For 13 crystals of space group P3m1 I calculated the formation energy, density and volume per atom with PBEsol, using VASP, and collected the results below. The mean atomic mass column isn't a calculated result. It follows directly from the formula. These results don't show whether each crystal can be made. Some have only been described on paper.

```
crystal      mean atomic mass (u)  formation energy (eV/atom)  density (g/cm³)  volume per atom (Å³)
AuBO2                          60                      −0.930             10.2                   9.7
Ti2W3CN4                       72                      −0.948             12.0                   9.9
ZrHfSi4N6                      39                      −0.839              6.2                  10.4
Ti3Al2Mo3C4                    44                      −0.534              6.1                  12.1
Sn5PbC6                        73                       0.874              7.4                  16.3
CdSnPbH2                       88                       0.259              7.8                  18.6
ZnS                            49                      −0.815              4.2                  19.2
NaLiSe2                        47                      −0.816              3.5                  22.0
Zn2Cd2SeS3                     66                      −0.650              4.9                  22.7
TiTeSe                         85                      −0.938              6.0                  23.3
SrZn2SbAs                      83                      −0.537              5.7                  24.2
Zn5HgTe3Se3                    96                      −0.433              6.1                  26.1
MgZnTe2                        86                      −0.586              4.7                  30.6
```

There is a rough inverse trend. A higher density usually comes with a smaller volume per atom. Compare Zn5HgTe3Se3 and ZnS: Zn5HgTe3Se3 has a density of 6.1 g/cm³ and ZnS one of 4.2 g/cm³, so Zn5HgTe3Se3 has the higher density. Its volume per atom is larger, though: 26.1 Å³ for Zn5HgTe3Se3, 19.2 Å³ for ZnS. The atoms of Zn5HgTe3Se3 are heavier on average than those of ZnS (96 u against 49 u). That alone makes Zn5HgTe3Se3 the denser crystal, even though its volume per atom is larger, because density is mean atomic mass over volume per atom. The density hardly differs between Ti3Al2Mo3C4 (6.1 g/cm³) and TiTeSe (6.0 g/cm³), yet the volume per atom does: 12.1 Å³ against 23.3 Å³.